### Crystals of space group I4/mcm: volumes per atom

Calculated volumes per atom are tabulated for 8 crystals of space group I4/mcm. Calculations were done with r2SCAN in VASP 6.6.1. Mean atomic masses are taken from the formulas, not from the calculations.

```
crystal	mean atomic mass (u)	volume per atom (Å³)
PdPb2	174	23.7
GaHgTe2	131	29.3
InSe	97	28.3
GaSe	74	23.8
HfCdO3	68	12.7
AlSe	53	23.8
Mn2P	47	10.6
Co2B	43	8.6
```

The largest volume per atom is found for GaHgTe2 (29.3 Å³), the smallest for Co2B (8.6 Å³). A tendency is seen: as the mean atomic mass rises, the volume per atom mostly rises with it. Compare PdPb2 (mean atomic mass 174 u, volume per atom 23.7 Å³) with InSe (mean atomic mass 97 u, volume per atom 28.3 Å³). PdPb2 has the higher mean atomic mass, yet the smaller volume per atom. Averaged over the 3 crystals that contain selenium, the volume per atom is 25.3 Å³. Over the remaining crystals it is 17.0 Å³.